### Band gaps for a set of crystals that contain indium

Using SIESTA with PW91, band gaps were computed for 10 crystals that contain indium, and these values make up the table below. Structural relaxation was not part of these runs: it had been done before with PBEsol. Only the mean atomic mass was obtained without calculation, simply from the formula.

```
crystal	structure	band gap (eV)	mean atomic mass (u)
In2TeS	Fmmm	0.0	97.32
In2SbP	P3m1	0.0	95.59
InCuO2	P3m1	0.0	52.59
GaIn2Sb3	Imm2	0.0	110.77
Al2GaInSe6	R3	0.2	71.23
AlInSe3	R3c	0.3	75.74
Y2Sc2InN5	R3m	0.6	45.26
InB2PN2	Cm	0.8	32.57
ScAlInN3	I4mm	0.8	38.13
Al3InN4	C2/m	3.1	31.47
```

Averaged over the 4 crystals that contain nitrogen, the band gap comes to 1.3 eV, compared with 0.1 eV for the rest. Mean atomic mass and band gap tend to move in opposite directions here, a higher mean atomic mass mostly coming with a smaller band gap. Compare AlInSe3 with InCuO2. With 75.74 u against 52.59 u, AlInSe3 has the higher mean atomic mass, and still its band gap is larger: 0.3 eV against 0.0 eV.